### A table of minimum direct gap and density for crystals that contain hafnium

For 10 crystals that contain hafnium, we calculate the minimum direct gap and density with r2SCAN, running the calculations in VASP 6.6.1, and collect the results in the table below. The mean atomic mass is simple arithmetic on the formula, not an output of the calculations. Calculations like these say nothing about whether each crystal can be made, and some of the crystals are purely theoretical.

| crystal | minimum direct gap (eV) | density (g/cm³) | mean atomic mass (u) |
|---|---|---|---|
| ZrHfS4 (Cmmm) | 0.6 | 4.8 | 66 |
| HfSi5N8 (I-4) | 4.0 | 4.9 | 31 |
| HfTiN2O (I4mm) | 1.8 | 5.7 | 54 |
| NaSrHfNbO6 (F-43m) | 3.0 | 6.1 | 48 |
| HfZnCu2Se4 (I-4) | 1.6 | 6.2 | 86 |
| Zr3HfSe8 (P1) | 1.1 | 6.3 | 90 |
| SrHfO2 (R3m) | 0.8 | 6.7 | 75 |
| BaHfAl2O6 (R32) | 3.8 | 7.2 | 47 |
| NaHfTiBiO6 (F-43m) | 1.8 | 7.4 | 55 |
| LaHfNO2 (Imma) | 2.7 | 8.8 | 73 |

HfSi5N8 has the largest minimum direct gap in the table, 4.0 eV, while ZrHfS4 has the smallest, 0.6 eV. The table shows an opposing tendency: a higher mean atomic mass usually goes with a smaller minimum direct gap. The trend does not hold for HfZnCu2Se4 and ZrHfS4. The mean atomic mass of HfZnCu2Se4 (86 u) exceeds that of ZrHfS4 (66 u), while the minimum direct gap of HfZnCu2Se4 (1.6 eV) is larger than the 0.6 eV of ZrHfS4.